Shear modulus, lattice parameter a and Debye temperature of crystals of space group Pmmn

For 6 crystals of space group Pmmn we calculated the shear modulus, lattice parameter a and Debye temperature with r2SCAN, using VASP 6.6.1, and the results are collected in the following table. The mean atomic mass in the table is not a result of the calculations. It follows directly from the formula.

```
crystal  shear modulus (GPa)   a (Å)  elastic Debye temperature (K)  mean atomic mass (u)
NiSi                    78.1  2.9660                            520                    43
PdSi                    59.3  3.3855                            379                    67
Ta2O5                   62.6  3.8442                            402                    63
Zr2CN                  182.8  3.2639                            729                    52
Nb2O5                   56.7  3.8209                            493                    38
AlNi                    74.3  2.8420                            514                    43
```

Zr2CN has the highest Debye temperature here, 729 K, while PdSi has the lowest Debye temperature, 379 K. On the whole, the Debye temperature goes up with the shear modulus: where the shear modulus is higher, the Debye temperature tends to be higher too. The tendency does not hold everywhere. Compare PdSi and Nb2O5: the shear modulus is 59.3 GPa for PdSi and 56.7 GPa for Nb2O5, while the Debye temperature is 379 K for PdSi and 493 K for Nb2O5, so the Debye temperature of PdSi is lower.